### Calculated band gap, mean nearest-neighbour distance, bulk modulus and Young's modulus for crystals of two elements

The table lists the band gap, mean nearest-neighbour distance, bulk modulus and Young's modulus of 9 crystals of two elements, all calculated with GAM in VASP.

| crystal | band gap (eV) | mean nearest-neighbour distance (Å) | bulk modulus (GPa) | Young's modulus (GPa) |
|---|---|---|---|---|
| VIr (P4/mmm) | 0.0 | 2.66 | 258.03 | 361 |
| HfIr (P4/mmm) | 0.0 | 2.84 | 196.15 | 199 |
| CO2 (I-42d) | 8.0 | 1.39 | 154.41 | 314 |
| TiP (rock salt) | 0.0 | 2.45 | 130.55 | 195 |
| ScP (rock salt) | 0.0 | 2.64 | 91.75 | 151 |
| GaP (rock salt) | 0.0 | 2.58 | 72.13 | 83 |
| Sc2Se3 (C2/m) | 0.9 | 2.67 | 48.49 | 61 |
| GeO2 (I-42d) | 3.7 | 1.75 | 31.01 | 50 |
| SnO2 (I-42d) | 2.2 | 1.96 | 17.42 | 20 |

In most pairs of crystals, the one with the higher bulk modulus also has the higher Young's modulus. An exception appears between HfIr (bulk modulus 196.15 GPa, Young's modulus 199 GPa) and CO2 (bulk modulus 154.41 GPa, Young's modulus 314 GPa). The bulk modulus is higher for HfIr, but its Young's modulus is lower. The Young's modulus is highest for VIr at 361 GPa and lowest for SnO2 at 20 GPa.